For this table we took 8 crystals of space group Cm and ran SevenNet-0 calculations in SevenNet to get their minimum optical phonon frequency and transverse speed of sound.

| crystal | min. optical phonon at Γ (cm⁻¹) | transverse speed of sound (km/s) |
|---|---|---|
| Al4In4P7N | 47 | 2.7 |
| Al4Sb3As | 57 | 2.2 |
| MgCu3O4 | 58 | 1.9 |
| LaScTa2O8 | 64 | 2.7 |
| HfGeSn2O8 | 66 | 2.7 |
| Mg2Zn3O5 | 111 | 3.1 |
| Al3InO6 | 116 | 3.9 |
| MnFe2CoB2 | 131 | 3.4 |

- MnFe2CoB2 stood out with the highest minimum optical phonon frequency of the set, 131 cm⁻¹, and Al4In4P7N with the lowest minimum optical phonon frequency, 47 cm⁻¹.
- On the whole, minimum optical phonon frequency and transverse speed of sound moved together here. Where the minimum optical phonon frequency was higher, the transverse speed of sound was mostly higher.
- An exception we marked was MgCu3O4. Its minimum optical phonon frequency of 58 cm⁻¹ was higher than the 47 cm⁻¹ of Al4In4P7N, but its transverse speed of sound of 1.9 km/s came out lower than the 2.7 km/s of Al4In4P7N.